### The densities of crystals of two elements

This section turns to 14 crystals of two elements, whose densities were computed with r2SCAN as implemented in the unnamed code and are listed in the table that follows. The mean atomic mass requires no calculation, since it is fixed by the chemical formula alone.

```
crystal   structure  mean atomic mass (u)  density (g/cm³)
Be2C3         P-3m1                  10.8             2.48
AgI        wurtzite                 117.4             5.48
AlFe      CsCl type                  41.4             5.54
InSe      rock salt                  96.9             6.40
Si3S          Fm-3m                  29.1             3.22
AlPt          P2_13                 111.0            12.71
TiCo3    Cu3Au type                  56.2             8.09
CdBr      rock salt                  96.2             5.51
PbS       CsCl type                 119.6             8.25
MgO              Cm                  20.2             3.04
PbS2         rutile                  90.4             5.62
SnTe      rock salt                 123.2             6.33
LaC         WC type                  75.5             6.37
SiO2          Im-3m                  20.0             1.68
```

Within this set, AlPt has the highest density, at 12.71 g/cm³, whereas SiO2 has the lowest density, at 1.68 g/cm³. There is a general tendency for the density to increase along with the mean atomic mass: a higher mean atomic mass usually goes together with a higher density. AgI runs against this tendency: its mean atomic mass of 117.4 u is higher than that of TiCo3 (56.2 u), yet its density, 5.48 g/cm³, is lower than the 8.09 g/cm³ found for TiCo3. That AgI is less dense than TiCo3 even though its atoms are heavier is explained by the room they occupy: 35.59 Å³ per atom in AgI, compared with 11.53 Å³ in TiCo3.